### Calculated values: maximum shift of a host atom, outward shift of the neighbours and defect formation energy of point defects in crystals that contain cadmium

This table covers 13 point defects in crystals that contain cadmium. Their maximum shift of a host atom, outward shift of the neighbours and defect formation energy were obtained from calculations with MACE-MPA-0+D3(BJ) in MACE.

| crystal | crystal structure | defect | max. shift of a host atom (Å) | mean outward shift of neighbours (Å) | defect formation energy (eV) |
|---|---|---|---|---|---|
| ZnCd5Se5S | Pm | Zn-on-Cd antisite (site 5 of 5), cell of 24 atoms | 0.17 | −0.15 | −0.2 |
| CdSnAs2 | I-42d | Cd vacancy, cell of 31 atoms | 0.40 | −0.38 | 1.0 |
| Sr4CdHgGe2 | R-3m | Sr vacancy (next to 3 Cd, 4 Ge and 1 Hg), cell of 31 atoms | 1.35 | −0.65 | 1.7 |
| ZnCdP2S6 | C2 | P-on-S antisite (site 2 of 3), cell of 30 atoms | 0.15 | −0.06 | 1.8 |
| ZnCdH4O4 | P2/m | H vacancy (site 2 of 2), cell of 29 atoms | 0.78 | −0.01 | 1.8 |
| Cd4Hg2Se3S3 | Cm | Se vacancy (next to 3 Cd and 1 Hg), cell of 23 atoms | 1.76 | −0.19 | 2.0 |
| Cd2TeSe | R3m | Cd-on-Te antisite (site 2 of 2), cell of 32 atoms | 0.35 | −0.06 | 2.4 |
| Be4CdSe4S | Imm2 | Be vacancy (next to 4 Se), cell of 29 atoms | 0.16 | 0.02 | 2.7 |
| CsYCdSe3 | Cmcm | Se vacancy (4-fold site), cell of 35 atoms | 0.65 | −0.25 | 2.7 |
| MgZnCdO3 | Cm | Cd vacancy (site 1 of 2), cell of 35 atoms | 0.14 | 0.08 | 3.9 |
| Ga2CdO4 | spinel | Cd vacancy, cell of 27 atoms | 0.04 | 0.00 | 5.2 |
| Mg2ZnCdO4 | Cm | O vacancy (site 6 of 8), cell of 31 atoms | 0.71 | 0.00 | 5.3 |
| Mg6ZnCdO8 | P4/mmm | Mg vacancy (site 1 of 3), cell of 31 atoms | 0.23 | 0.14 | 5.8 |

Among the crystals listed, the Mg vacancy in Mg6ZnCdO8 has the largest outward shift of the neighbours, at 0.14 Å, and the Sr vacancy in Sr4CdHgGe2 the smallest outward shift of the neighbours, at −0.65 Å. Where the outward shift of the neighbours is larger, the defect formation energy is usually higher too. Take the H vacancy in ZnCdH4O4 and the Se vacancy in CsYCdSe3. The outward shift of the neighbours of the H vacancy in ZnCdH4O4 is larger, −0.01 Å against −0.25 Å, but its defect formation energy, 1.8 eV, is lower than that of the Se vacancy in CsYCdSe3, 2.7 eV. The Zn-on-Cd antisite in ZnCd5Se5S is a further exception when compared with the Sr vacancy in Sr4CdHgGe2. Its outward shift of the neighbours is larger, −0.15 Å versus −0.65 Å, but its defect formation energy is lower, −0.2 eV versus 1.7 eV. Of the entries, 5 contain oxygen. Their outward shift of the neighbours averages 0.04 Å, against −0.21 Å for the others.

All defects are treated as neutral. Their energies are given for exchange of atoms with the pure elements.